The formation energy, lattice parameter c, mean nearest-neighbour distance and density shown for these 6 crystals of the NiAs type that contain arsenic come from PET-MAD-S 1.6 calculations run in UPET.

| crystal | formation energy (eV/atom) | c (Å) | mean nearest-neighbour distance (Å) | density (g/cm³) |
|---|---|---|---|---|
| BiAs | 0.11 | 7.37 | 3.02 | 8.6 |
| InAs | -0.08 | 6.81 | 2.86 | 6.8 |
| GaAs | 0.01 | 6.38 | 2.68 | 6.3 |
| AlAs | -0.29 | 6.00 | 2.63 | 4.6 |
| PtAs | -0.29 | 5.44 | 2.62 | 12.6 |
| BAs | 1.10 | 5.42 | 2.30 | 5.9 |

Sorted by mean nearest-neighbour distance, the crystals fall in exactly the same order as sorted by lattice parameter c. Of the crystals listed, BiAs has the largest mean nearest-neighbour distance, at 3.02 Å, and BAs the smallest, at 2.30 Å. The mean nearest-neighbour distance increases steadily along BAs 2.30 Å, AlAs 2.63 Å, GaAs 2.68 Å, InAs 2.86 Å, where only one element changes down its group.